The table below lists the effective electron mass and band gap of 7 crystals that contain tin, all calculated with PBE+D3(BJ) in the unnamed plane-wave code.

| crystal | electron mass (mₑ) | band gap (eV) |
|---|---|---|
| SnO (Pmn2_1) | 0.3 | 1.30 |
| ZnCdSn2O6 (R3) | 0.2 | 1.22 |
| ZnSn3O4 (Fmm2) | 0.3 | 1.21 |
| Sn3Se2S4 (P-1) | 0.4 | 0.85 |
| SnSeS (P2/m) | 0.4 | 0.72 |
| CdSnO2 (Imma) | 0.8 | 0.59 |
| CdSnO2 (P2_1/m) | 0.4 | 0.52 |

Moving to entries with a larger band gap, one usually finds that the effective electron mass is smaller. An exception is SnO: its band gap (1.30 eV) is larger than that of ZnCdSn2O6 (1.22 eV), yet its effective electron mass, 0.3 mₑ, is larger than that of ZnCdSn2O6 (0.2 mₑ).